Crystals that contain thallium: formation energy, density and mean nearest-neighbour distance

Below are 8 crystals that contain thallium. Their formation energy, density and mean nearest-neighbour distance come from calculations with PBE in VASP. The mean atomic mass follows from the formula alone. It is not a result of the calculations.

```json
[
  {"crystal": "GaTlTe2", "structure": "I4/mcm", "mean atomic mass (u)": 132, "formation energy (eV/atom)": -0.367, "density (g/cm³)": 6.793, "mean nearest-neighbour distance (Å)": 2.88},
  {"crystal": "Tl9Sb2AsS9", "structure": "P3m1", "mean atomic mass (u)": 116, "formation energy (eV/atom)": -0.329, "density (g/cm³)": 6.431, "mean nearest-neighbour distance (Å)": 2.68},
  {"crystal": "Tl2Cd2I3Cl3", "structure": "P-4m2", "mean atomic mass (u)": 112, "formation energy (eV/atom)": -0.832, "density (g/cm³)": 4.852, "mean nearest-neighbour distance (Å)": 2.94},
  {"crystal": "YMgTl", "structure": "P-62m", "mean atomic mass (u)": 106, "formation energy (eV/atom)": -0.353, "density (g/cm³)": 6.835, "mean nearest-neighbour distance (Å)": 3.03},
  {"crystal": "GaTlSeS", "structure": "P4/mmm", "mean atomic mass (u)": 96, "formation energy (eV/atom)": -0.230, "density (g/cm³)": 6.797, "mean nearest-neighbour distance (Å)": 2.81},
  {"crystal": "ZnTl2Cl4", "structure": "P2_1", "mean atomic mass (u)": 88, "formation energy (eV/atom)": -1.132, "density (g/cm³)": 4.526, "mean nearest-neighbour distance (Å)": 2.56},
  {"crystal": "Li4Tl2SeC", "structure": "R-3m", "mean atomic mass (u)": 66, "formation energy (eV/atom)": 0.039, "density (g/cm³)": 5.712, "mean nearest-neighbour distance (Å)": 2.58},
  {"crystal": "Rb6AlTlO6", "structure": "Cm", "mean atomic mass (u)": 60, "formation energy (eV/atom)": -1.491, "density (g/cm³)": 4.482, "mean nearest-neighbour distance (Å)": 2.31}
]
```

Crystals with a larger mean nearest-neighbour distance mostly have a higher density as well. This is a trend, not a strict rule. Tl2Cd2I3Cl3 does not fit the trend when compared with Tl9Sb2AsS9. It has the larger mean nearest-neighbour distance of the two (2.94 Å and 2.68 Å). However, its density is lower (4.852 g/cm³ and 6.431 g/cm³). Volumes from PBE are usually a bit larger than measured. This makes the densities slightly too low.